### Selected films with (11-20) faces: calculated surface energy, work function and band gap

The 17 films with (11-20) faces below are listed with their surface energy, work function and band gap, computed by PBEsol in Quantum ESPRESSO.

```
crystal,crystal structure,film,surface energy (J/m²),work function (eV),band gap (eV)
Ag3Pd(11-20),P-6m2,8.5 Å,1.4,4.370,0.00
NbP(11-20),WC type,8.2 Å,2.6,4.096,0.00
IrRu(11-20),WC type,4.1 Å,3.6,4.908,0.00
BaZrPI(11-20),R3m,6.1 Å,0.6,2.468,0.00
MoN(11-20),WC type,4.3 Å,2.4,4.160,0.00
LaCu2(11-20),P6/mmm,10.7 Å,1.3,3.446,0.00
TiNbCN(11-20),P3m1,4.4 Å,2.7,3.807,0.00
FeCo(11-20),R-3m,8.7 Å,2.8,4.334,0.00
Ti2VCN2(11-20),P3m1,8.9 Å,3.0,3.579,0.00
Ni2Pt2SiGe(11-20),P3m1,3.9 Å,1.8,5.054,0.00
ZrHfC2(11-20),R-3m,4.9 Å,3.8,3.596,0.00
CrMoCN(11-20),P3m1,8.3 Å,2.7,4.279,0.00
NbVN2(11-20),P-6m2,5.7 Å,3.1,4.064,0.00
Si4GeC(11-20),P3m1,7.3 Å,1.2,4.861,0.00
Al3GaSb4(11-20),R3m,6.5 Å,0.6,4.845,0.00
Li2Pt(11-20),P6/mmm,8.3 Å,1.0,3.449,0.00
Ni2Ge(11-20),P6_3/mmc,7.9 Å,1.5,4.990,0.00
```

No clear relation between surface energy and work function appears in this table. For the 5 members that contain nitrogen, the mean surface energy is 2.8 J/m². For all other members it is 1.9 J/m².